### Volume per atom, effective hole mass and net spin moment per atom of crystals of three elements

Here we give the volume per atom, effective hole mass and net spin moment per atom for 6 crystals of three elements. These are calculated values, obtained with r2SCAN in the unnamed code.

| crystal | structure | volume per atom (Å³) | hole mass (mₑ) | net moment per atom (μB) |
|---|---|---|---|---|
| Gd2Ti2O7 | Fd-3m | 11.980 | 1.273 | 1.3 |
| Sr3VO4 | Pm-3m | 15.471 | 3.851 | 0.0 |
| CoPtBr6 | R-3 | 25.247 | 1.851 | 0.4 |
| MnCd3Se4 | Pmm2 | 27.861 | 0.350 | 0.0 |
| CsFeS2 | Immm | 29.626 | 1.329 | 0.0 |
| K3MoBr6 | Fm-3m | 36.000 | 2.391 | 0.3 |

Across the table, the net spin moment per atom does not follow the effective hole mass in any obvious way. The largest effective hole mass in the table, 3.851 mₑ, is found for Sr3VO4. At the other end, MnCd3Se4 has the smallest effective hole mass, 0.350 mₑ.